The minimum direct gap and elastic constant C13 of the 9 crystals of space group I-42m in the following table are calculated values, obtained with PBEsol as implemented in VASP.

| crystal | minimum direct gap (eV) | C13 (GPa) |
|---|---|---|
| TiCdCu2S4 | 0.827 | 73.8 |
| Cu2HgSiS4 | 0.501 | 71.0 |
| Zn2AlCuS4 | 1.710 | 70.5 |
| NbCu3Se4 | 0.352 | 68.1 |
| GaInAg2S4 | 0.331 | 60.3 |
| Al3GaSb4 | 0.935 | 39.7 |
| Li2ZnSnS4 | 1.766 | 33.4 |
| Cs3NbO8 | 3.057 | 15.8 |
| Cs3TaO8 | 3.355 | 15.7 |

In general, a higher elastic constant C13 goes along with a smaller minimum direct gap in this set. The tendency does not hold for every pair. TiCdCu2S4 has the higher elastic constant C13 (73.8 GPa against 60.3 GPa for GaInAg2S4), yet its minimum direct gap of 0.827 eV is larger than that of GaInAg2S4, at 0.331 eV. For the 4 crystals that contain copper, the mean minimum direct gap comes to 0.847 eV, and for the others to 1.889 eV. The minimum direct gap ranges from 0.331 eV for GaInAg2S4 up to 3.355 eV for Cs3TaO8.